**Comparing volume per atom, minimum direct gap and effective electron mass among crystals of space group Pmm2 that contain oxygen**

The following table gives calculated values for the volume per atom, minimum direct gap and effective electron mass of 9 crystals of space group Pmm2 that contain oxygen. The calculations were carried out in the unnamed code with r2SCAN.

| crystal | volume per atom (Å³) | minimum direct gap (eV) | electron mass (mₑ) |
|---|---|---|---|
| Zn2Cd2GePbO8 | 12.578 | 0.726 | 0.2 |
| SrCaTi2O6 | 11.819 | 2.708 | 0.6 |
| TiSnPb2O6 | 13.241 | 2.715 | 0.7 |
| ZrHfPb2O6 | 14.460 | 2.965 | 0.3 |
| ZrSnPb2O6 | 14.177 | 3.018 | 0.4 |
| HfSnPb2O6 | 14.008 | 3.083 | 0.3 |
| Ba2HfTiO6 | 13.826 | 3.133 | 2.1 |
| KScZr2O6 | 14.161 | 3.922 | 2.7 |
| KLuZr2O6 | 14.646 | 4.502 | 0.5 |

The table suggests a connection between volume per atom and minimum direct gap. Crystals with a larger volume per atom usually show a larger minimum direct gap as well. Not every crystal fits this picture. For ZrHfPb2O6 the volume per atom is 14.460 Å³, which is larger than the 13.826 Å³ of Ba2HfTiO6, but for Ba2HfTiO6 the minimum direct gap is 3.133 eV, and that of ZrHfPb2O6, 2.965 eV, is smaller. In the series TiSnPb2O6 2.715 eV, ZrSnPb2O6 3.018 eV, HfSnPb2O6 3.083 eV, a single element is replaced by the next one down its group, and each replacement raises the minimum direct gap.